This brief collects calculated values of substitution energy and distance to the site's neighbours for 7 point defects in crystals that contain boron. All calculations were done with r2SCAN in VASP 6.6.1.

<table>
<tr><th>crystal</th><th>crystal structure</th><th>defect</th><th>substitution energy (eV)</th><th>mean distance to neighbours (Å)</th></tr>
<tr><td>Al3BAs2P2</td><td>P3m1</td><td>Pb-doped, cell of 32 atoms</td><td>-0.03</td><td>2.59</td></tr>
<tr><td>GaB2As3</td><td>P3m1</td><td>Cd-doped, cell of 48 atoms</td><td>1.08</td><td>2.47</td></tr>
<tr><td>RuB2</td><td>Pmmn</td><td>Co-doped, cell of 24 atoms</td><td>1.08</td><td>2.12</td></tr>
<tr><td>Ga5BP6</td><td>P3m1</td><td>C-doped, cell of 36 atoms</td><td>2.21</td><td>2.00</td></tr>
<tr><td>SiB3</td><td>Imma</td><td>C-doped, cell of 32 atoms</td><td>1.90</td><td>1.78</td></tr>
<tr><td>Li3BN2</td><td>P4_2/mnm</td><td>Ge-doped, cell of 24 atoms</td><td>4.68</td><td>1.76</td></tr>
<tr><td>MoB2</td><td>P6/mmm</td><td>C-doped, cell of 24 atoms</td><td>1.94</td><td>1.63</td></tr>
</table>

Among these crystals, Ge-doped Li3BN2 has the highest substitution energy (4.68 eV) and Pb-doped Al3BAs2P2 the lowest (-0.03 eV). As a rule, the distance to the site's neighbours is smaller where the substitution energy is higher, though the trend is not strict. One exception is C-doped Ga5BP6. Its substitution energy of 2.21 eV is higher than the 1.90 eV of C-doped SiB3, but its distance to the site's neighbours, 2.00 Å, is larger than that of C-doped SiB3, 1.78 Å.

The energies refer to neutral defects, formed by exchanging atoms with the pure elements.